For 8 films with (001) faces, the table gives the mean nearest-neighbour distance and surface energy as calculated with PBEsol in the unnamed plane-wave code.

```
crystal       crystal structure    film  mean nearest-neighbour distance (Å)  surface energy (J/m²)
LaAs(001)             rock salt   9.2 Å                                 3.00                  0.654
LaAs2(001)               P2_1/c   5.1 Å                                 2.66                  1.007
ThN(001)              rock salt  12.8 Å                                 2.49                  1.353
RhGe(001)                  Pnma  12.9 Å                                 2.44                  1.824
AlCo(001)                  C2/m   7.8 Å                                 2.44                  2.167
ZrN(001)              rock salt  18.2 Å                                 2.24                  1.581
Ta4NbC4(001)               I4/m   6.7 Å                                 2.13                  2.083
LiNbO3(001)                C2/c  19.6 Å                                 1.90                  2.273
```

Crystals with a larger mean nearest-neighbour distance tend to have a lower surface energy, although the trend is not strict. The tendency does not hold for AlCo(001) and ZrN(001). With a mean nearest-neighbour distance of 2.44 Å, AlCo(001) exceeds ZrN(001) (2.24 Å) in this respect, but its surface energy of 2.167 J/m² is higher than that of ZrN(001), which is 1.581 J/m².